Below: change in volume per atom and density of states near the Fermi level for 12 point defects in crystals that contain nickel, as calculated with LDA in VASP.

| crystal | crystal structure | defect | change in volume (%) | DOS within 0.4 eV of the Fermi level (states/eV per atom) |
|---|---|---|---|---|
| Fe2CoNiB4 | Pm | 25% Al | 16.04 | 0.7 |
| Ni3PtSi4 | R3 | 12.5% Ge | 1.53 | 0.4 |
| VNi2 | Immm | 25% Pt | 8.48 | 0.8 |
| NiRu | R-3m | 6.25% Pt, −0.8% biaxial strain in the (0001) plane | 0.97 | 1.3 |
| CoNiSi4 | R-3m | 6.25% As | 1.49 | 0.2 |
| NbNiSi | half-Heusler | 25% Co | -0.51 | 0.7 |
| TiNiCu | I4mm | Fe-doped, cell of 27 atoms | 0.00 | 0.5 |
| Al6NiRu | P-6m2 | Mn-doped, cell of 32 atoms | -0.90 | 0.3 |
| NiSi2 | fluorite | 6.25% Bi | 5.83 | 0.3 |
| NiSnSb2 | R3m | In-doped, cell of 28 atoms | -0.32 | 0.5 |
| NiPd | R-3m | 6.25% Al | 0.55 | 1.4 |
| Co2NiSi6 | P-3m1 | 16.7% Ge | 2.39 | 0.2 |

Mean density of states near the Fermi level: 0.4 states/eV per atom for the 5 crystals that contain silicon, 0.8 states/eV per atom for the others. No clear tendency linked the change in volume per atom to the density of states near the Fermi level among these crystals.